### Distance to the site's neighbours and maximum atomic spin moment in a set of point defects in crystals that contain tungsten

Here we have calculated the distance to the site's neighbours and maximum atomic spin moment for 7 point defects in crystals that contain tungsten, using PBEsol as the method and VASP 6.6.1 as the program, and collected the results in a table.

| crystal | crystal structure | defect | mean distance to neighbours (Å) | max. spin moment of an atom (μB) |
|---|---|---|---|---|
| WMoO6 | P4mm | 4.17% N | 1.8033 | 0.4 |
| WO3 | P2_1/c | 4.17% N | 1.9344 | 0.4 |
| Li2ZrWO6 | R3 | Ta-doped, cell of 40 atoms | 1.9853 | 0.1 |
| CrW2MoN4 | P-3m1 | V-doped, cell of 32 atoms | 2.0885 | 0.0 |
| WN | P6_3/mmc | Mn-doped, cell of 32 atoms | 2.1648 | 2.9 |
| WMoN2 | P3m1 | Mn-doped, cell of 32 atoms | 2.2045 | 2.8 |
| Cu2WS4 | – | 6.25% As, sheet | 2.3898 | 0.2 |

Of all the crystals listed, Mn-doped WN has the largest maximum atomic spin moment (2.9 μB) and V-doped CrW2MoN4 the smallest (0.0 μB). It is worth checking whether the distance to the site's neighbours and the maximum atomic spin moment are related, but in this table there is no clear connection between them. If we separate the crystals that contain nitrogen from the others, we find a mean maximum atomic spin moment of 1.9 μB for these 3 and 0.3 μB for the remaining ones.